## Calculated maximum shift of a host atom and outward shift of the neighbours of antimony vacancies

These are my PBEsol results from GPAW for 10 antimony vacancies, listing the maximum shift of a host atom and outward shift of the neighbours of each.

```
crystal       crystal structure                                              defect  max. shift of a host atom (Å)  mean outward shift of neighbours (Å)
BiSbTe2Se                     –                 Sb vacancy, sheet, cell of 19 atoms                          0.834                                   0.3
BiSbTe3                       –                 Sb vacancy, sheet, cell of 19 atoms                          0.840                                   0.2
TiCdSb2S6                    R3          Sb vacancy (site 2 of 2), cell of 29 atoms                          0.239                                   0.0
InAu2Sn2Sb                P-4m2                        Sb vacancy, cell of 23 atoms                          0.192                                   0.0
VFeSb              half-Heusler                        Sb vacancy, cell of 23 atoms                          0.103                                  -0.1
Ge2Sb4Te5Se3                  –   Sb vacancy (site 2 of 4), sheet, cell of 27 atoms                          0.479                                  -0.1
GeSb2Te2Se2                   –  Sb vacancy (next to 6 Te), sheet, cell of 27 atoms                          0.507                                  -0.1
Ga3Sb2As                   P3m1          Sb vacancy (site 1 of 2), cell of 23 atoms                          0.902                                  -0.3
Al2SbAs                   P-4m2                        Sb vacancy, cell of 31 atoms                          0.655                                  -0.5
Ga2SbAs                   P-4m2                        Sb vacancy, cell of 31 atoms                          0.704                                  -0.5
```

I can't see any clear relation between the maximum shift of a host atom and the outward shift of the neighbours in this table.